## Table of density, mean nearest-neighbour distance and formation energy: crystals of space group I4/mcm

We calculated the density, mean nearest-neighbour distance and formation energy of 10 crystals of space group I4/mcm with PBE in VASP 6.6.1 and give the results in the table. The mean atomic mass needs no calculation of the crystal. It is fixed by the chemical formula.

```
crystal	density (g/cm³)	mean nearest-neighbour distance (Å)	formation energy (eV/atom)	mean atomic mass (u)
InAuTe2	8.679	3.0049	0.131	142
Tl2Pt	14.279	2.9423	-0.055	201
GaAuTe2	8.567	2.8567	0.094	130
Nb5Sn3	8.631	2.8272	-0.061	103
Sr5Ge3H	4.147	2.7170	-0.563	73
Zr5Si3	5.854	2.7148	-0.808	68
Nb5Si3	7.032	2.5727	-0.692	69
Co2Cu	8.434	2.2504	0.395	60
MgMnO3	4.356	1.9334	-1.949	25
AlTlH4	5.362	1.9122	0.121	39
```

Sorting by mean atomic mass roughly sorts by mean nearest-neighbour distance as well, in the same direction. This does not hold for Tl2Pt against InAuTe2. With 201 u its mean atomic mass is higher than the 142 u of InAuTe2, but its mean nearest-neighbour distance is smaller: 2.9423 Å compared with 3.0049 Å. The mean nearest-neighbour distance is largest for InAuTe2 (3.0049 Å) and smallest for AlTlH4 (1.9122 Å).